**Poisson's ratio and mean nearest-neighbour distance for a set of crystals of four elements**

This table contains the Poisson's ratio and mean nearest-neighbour distance of 10 crystals of four elements. All values were obtained from calculations with PET-MAD-S 1.6 in UPET.

| crystal | Poisson's ratio | mean nearest-neighbour distance (Å) |
|---|---|---|
| Nb2WCN2 (P3m1) | 0.2103 | 2.200 |
| Hf2SiGe3N8 (Pm) | 0.4033 | 1.835 |
| TiNb2AlC2 (P6_3/mmc) | 0.2062 | 2.280 |
| In2Ag2TeS3 (C2) | 0.3821 | 2.540 |
| Hf2Nb3CN4 (Cm) | 0.2613 | 2.192 |
| Si5Ge4SnC2 (Cm) | 0.2336 | 2.128 |
| ZrHfSiN (R3m) | 0.2766 | 2.382 |
| TaRe3Te4S4 (R3m) | 0.3126 | 2.495 |
| Al3In3Sb4N2 (P3m1) | 0.3352 | 2.348 |
| AlIn3Sb2P2 (Amm2) | 0.2953 | 2.569 |

Among these crystals, the Poisson's ratio is highest for Hf2SiGe3N8 (0.4033) and lowest for TiNb2AlC2 (0.2062). No clear connection between the Poisson's ratio and the mean nearest-neighbour distance can be discerned in these data. Among the 4 crystals that contain carbon, the Poisson's ratio averages 0.2278, whereas the remaining crystals average 0.3342.